Calculated Poisson's ratio, longitudinal speed of sound, Young's modulus and volume per atom for 11 crystals that contain aluminium follow. Method: PET-MAD-S 1.6, program: UPET.

```
crystal      structure  Poisson's ratio  longitudinal speed of sound (km/s)  Young's modulus (GPa)  volume per atom (Å³)
Sc6AlInN8           Cm           0.1985                                 9.1                  363.7                 11.09
Al7Ru             Cmmm           0.2680                                 6.6                  140.7                 14.86
Al2GaIn2P5         R3m           0.2723                                 5.8                   99.2                 22.49
AlGa5As3PN2         Pm           0.2586                                 5.6                  130.5                 18.14
AlGa5As3P3          Pm           0.2430                                 5.4                  109.5                 21.53
TiAl2Pt           P3m1           0.3097                                 5.0                  144.2                 15.62
Al2Ga2SbAs3        R3m           0.2479                                 4.9                   92.4                 24.32
Al2GaBSb4           Cm           0.2463                                 4.7                   91.5                 26.16
Al2GaIn2As5        R3m           0.2766                                 4.7                   83.7                 25.06
Li2Al3Ag3         Pmmm           0.3237                                 4.4                   75.2                 15.75
AlGa2Sb3         I-4m2           0.2660                                 4.1                   69.6                 29.12
```

A higher Young's modulus generally goes with a smaller volume per atom, though not in every case. Al2GaIn2P5 and Li2Al3Ag3 go against this tendency. Al2GaIn2P5 has the higher Young's modulus (99.2 GPa against 75.2 GPa), yet its volume per atom is larger: 22.49 Å³ against 15.75 Å³.